Calculated values (vdW-DF, SIESTA 5.4.2) of the minimum direct gaps for 12 crystals that contain strontium follow. The geometries come from a prior relaxation with PBEsol. The formula alone determines the mean atomic mass given in the table.

```json
[
  {"crystal": "BaSrSn2S6 (P-6m2)", "mean atomic mass (u)": 65, "minimum direct gap (eV)": 0.3},
  {"crystal": "Sr2ZrTiO6 (I4/m)", "mean atomic mass (u)": 41, "minimum direct gap (eV)": 2.8},
  {"crystal": "Sr3ZrHf2O9 (P4/mmm)", "mean atomic mass (u)": 57, "minimum direct gap (eV)": 3.9},
  {"crystal": "Sr2HfSnO6 (I4/m)", "mean atomic mass (u)": 57, "minimum direct gap (eV)": 4.3},
  {"crystal": "BaSrZr2O6 (Fm-3m)", "mean atomic mass (u)": 50, "minimum direct gap (eV)": 3.3},
  {"crystal": "SrTe (rock salt)", "mean atomic mass (u)": 108, "minimum direct gap (eV)": 2.8},
  {"crystal": "Sr2ZrSnO6 (Amm2)", "mean atomic mass (u)": 48, "minimum direct gap (eV)": 3.0},
  {"crystal": "Sr2ZrTiO6 (Amm2)", "mean atomic mass (u)": 41, "minimum direct gap (eV)": 3.2},
  {"crystal": "BaSrTi2O6 (P4/mmm)", "mean atomic mass (u)": 42, "minimum direct gap (eV)": 2.1},
  {"crystal": "Sr2ScTaO6 (Amm2)", "mean atomic mass (u)": 50, "minimum direct gap (eV)": 1.6},
  {"crystal": "Sr3HfTi2O9 (P4/mmm)", "mean atomic mass (u)": 45, "minimum direct gap (eV)": 2.2},
  {"crystal": "Sr2ZrHfO6 (Amm2)", "mean atomic mass (u)": 54, "minimum direct gap (eV)": 4.0}
]
```

Knowing the minimum direct gap of a crystal in this table says little about its mean atomic mass. Of all entries, Sr2HfSnO6 has the largest minimum direct gap, at 4.3 eV, and BaSrSn2S6 the smallest, at 0.3 eV.